Calculated densities of states near the Fermi level of crystals of four elements

The table lists the calculated densities of states near the Fermi level of 9 crystals of four elements, obtained with LDA in SIESTA. The structures had been relaxed with r2SCAN+rVV10 before these calculations. The mean atomic mass follows from the formula and is not a calculated result.

```
crystal      structure  mean atomic mass (u)  DOS within 0.2 eV of the Fermi level (states/eV per atom)
TaW2Se4S2         P3m1                103.18                                                      0.466
TaPt2Te3Se3       P3m1                132.31                                                      0.463
TiPt2Te3Se3       P3m1                117.53                                                      0.443
Hf2TaSe4S2        P3m1                101.99                                                      0.324
ZrSi3Ge2C2        P3m1                 43.10                                                      0.300
HfSi3Ge2C2        P3m1                 54.00                                                      0.293
HfSi4Ge2C3         R3m                 47.21                                                      0.282
Si4Ge2SnC3        Imm2                 41.23                                                      0.165
Si3Ge2PbC2        P3m1                 57.59                                                      0.164
```

A higher mean atomic mass mostly goes with a higher density of states near the Fermi level. Si3Ge2PbC2 runs against this tendency: its mean atomic mass is higher than that of ZrSi3Ge2C2 (57.59 u vs. 43.10 u), but its density of states near the Fermi level is lower (0.164 states/eV per atom vs. 0.300 states/eV per atom). Nearly equal mean atomic mass does not imply similar density of states near the Fermi level: TaW2Se4S2 and Hf2TaSe4S2 have 103.18 u and 101.99 u, but 0.466 states/eV per atom and 0.324 states/eV per atom.